### Calculated Young's modulus and minimum optical phonon frequency of crystals of three elements

The table lists the Young's modulus and minimum optical phonon frequency of 7 crystals of three elements, calculated with rVV10 in VASP.

```json
[
  {"crystal": "WMoTe4", "structure": "Pmma", "Young's modulus (GPa)": 67.29, "min. optical phonon at Γ (cm⁻¹)": 22},
  {"crystal": "NbWTe4", "structure": "P-6m2", "Young's modulus (GPa)": 57.85, "min. optical phonon at Γ (cm⁻¹)": 21},
  {"crystal": "BaSnO2", "structure": "P4mm", "Young's modulus (GPa)": 53.10, "min. optical phonon at Γ (cm⁻¹)": 125},
  {"crystal": "ScSiSe3", "structure": "P-31m", "Young's modulus (GPa)": 46.80, "min. optical phonon at Γ (cm⁻¹)": 70},
  {"crystal": "Hf3Te5Se", "structure": "R3", "Young's modulus (GPa)": 46.80, "min. optical phonon at Γ (cm⁻¹)": 53},
  {"crystal": "ScSiTe3", "structure": "P-31m", "Young's modulus (GPa)": 41.70, "min. optical phonon at Γ (cm⁻¹)": 54},
  {"crystal": "Ga4TeSe3", "structure": "P3m1", "Young's modulus (GPa)": 40.18, "min. optical phonon at Γ (cm⁻¹)": 18}
]
```

In this set, Ga4TeSe3 has the lowest Young's modulus, 40.18 GPa, and WMoTe4 the highest, 67.29 GPa. Within this set, knowing the Young's modulus of a crystal says little about its minimum optical phonon frequency. The 3 crystals that contain selenium have a mean Young's modulus of 44.59 GPa. For the others, the mean is 54.98 GPa.